# Elastic constant C12, minimum direct gap and density of crystals that contain silver

Entries: 7 crystals that contain silver. For each, elastic constant C12, minimum direct gap and density as calculated with PBEsol (unnamed code).

| crystal | C12 (GPa) | minimum direct gap (eV) | density (g/cm³) |
|---|---|---|---|
| LiAgB2O4 (I-4) | 106 | 3.35 | 4.923 |
| BeAg2GeS4 (I-4) | 68 | 1.34 | 4.601 |
| Cs5AgTe3 (P-62m) | 15 | 1.24 | 4.073 |
| LiIn2AgTe4 (I-4) | 28 | 0.81 | 5.434 |
| Ag4SO (P-43m) | 69 | 0.80 | 6.364 |
| LiTa2AgSe6 (R3) | 46 | 0.70 | 7.232 |
| CdAg2SiSe4 (I-42m) | 52 | 0.33 | 5.590 |

Of all entries, LiAgB2O4 has the largest minimum direct gap and CdAg2SiSe4 the smallest (3.35 eV and 0.33 eV). Crystals with a higher density mostly have a smaller minimum direct gap. Exception: LiAgB2O4 has the higher density (4.923 g/cm³ vs 4.073 g/cm³ for Cs5AgTe3), but its minimum direct gap is larger (3.35 eV vs 1.24 eV).